This table holds calculated density and lattice parameter a for 10 crystals with the spinel structure. The method was MACE-MPA-0, and the program was MACE. The mean atomic mass is not a calculated result but follows from the formula.

```
crystal  density (g/cm³)  mean atomic mass (u)    a (Å)
MnAl2O4            4.015                 24.70   8.3013
LiCo2S4            3.754                 36.15   9.6388
HfFe2O4            6.691                 50.60   8.8923
In2CdS4            4.711                 67.18  10.9869
FeAl2O4            4.099                 24.83   8.2587
MgCo2O4            4.892                 29.45   8.2420
MnGa2O4            5.410                 36.91   8.5926
Mg2TiO4            3.505                 22.92   8.4725
Cr2CoO4            5.018                 32.42   8.4376
MnIn2O4            6.019                 49.80   9.1631
```

Where the mean atomic mass is higher, the lattice parameter a is mostly larger too. An exception is MgCo2O4. Its mean atomic mass, 29.45 u, is higher than that of Mg2TiO4, 22.92 u, but its lattice parameter a, 8.2420 Å, is smaller than the 8.4725 Å of Mg2TiO4.